Calculated elastic constant C33 and elastic constant C44 of crystals of space group R-3m that contain carbon

The table lists the elastic constant C33 and elastic constant C44 of 13 crystals of space group R-3m that contain carbon, calculated with PET-OMat-S in UPET 0.3.1.

| crystal | C33 (GPa) | C44 (GPa) |
|---|---|---|
| Ta2SiC | 299.05 | 17 |
| Nb3Al4C6 | 376.13 | 133 |
| HfW4C5 | 485.53 | 200 |
| SnC | 238.25 | 37 |
| ScNbC2 | 405.05 | 165 |
| ScVC2 | 395.77 | 173 |
| ZrTaC2 | 474.03 | 207 |
| Hf7CN6 | 405.97 | 168 |
| ZrAlC2 | 267.14 | 34 |
| ZrTi2WC4 | 464.75 | 194 |
| SrAs2C | 36.80 | 1 |
| ScTaC2 | 426.79 | 173 |
| Nb5C2N3 | 401.52 | 163 |

Of all entries, HfW4C5 has the highest elastic constant C33 and SrAs2C the lowest: 485.53 GPa and 36.80 GPa. Crystals with a higher elastic constant C33 mostly have a higher elastic constant C44 as well. This does not hold for Ta2SiC and SnC. The elastic constant C33 of Ta2SiC, 299.05 GPa, exceeds the 238.25 GPa of SnC, but the elastic constant C44 of Ta2SiC is lower: 17 GPa against 37 GPa. In the series ScVC2 395.77 GPa, ScNbC2 405.05 GPa, ScTaC2 426.79 GPa, one element moves down its group, and the elastic constant C33 rises at each step.